The table below lists the effective hole mass, mean nearest-neighbour distance and density of 8 crystals of space group P3, all calculated with PBE in GPAW 26.7.0.

```
crystal,hole mass (mₑ),mean nearest-neighbour distance (Å),density (g/cm³)
Si3Sn,0.2,2.4309,3.54
Si9SnC2,0.3,2.0195,3.13
K3S2O,3.7,2.2944,2.01
Si3Ge,0.2,2.3798,3.06
Si2GeCO8,2.0,1.5381,2.63
K3SO2,3.1,2.1749,2.17
Si3C,0.4,1.9458,2.67
Si3GeO8,1.9,1.6423,2.36
```

- The 4 crystals that contain oxygen have a mean effective hole mass of 2.7 mₑ, against 0.3 mₑ for the rest.
- Crystals with a larger effective hole mass tend to have a lower density.
- The rule does not hold for every pair. Si9SnC2 has a larger effective hole mass than Si3Ge (0.3 mₑ against 0.2 mₑ), yet a higher density (3.13 g/cm³ against 3.06 g/cm³).

PBE usually gives volumes slightly larger than measured, and so densities slightly too low.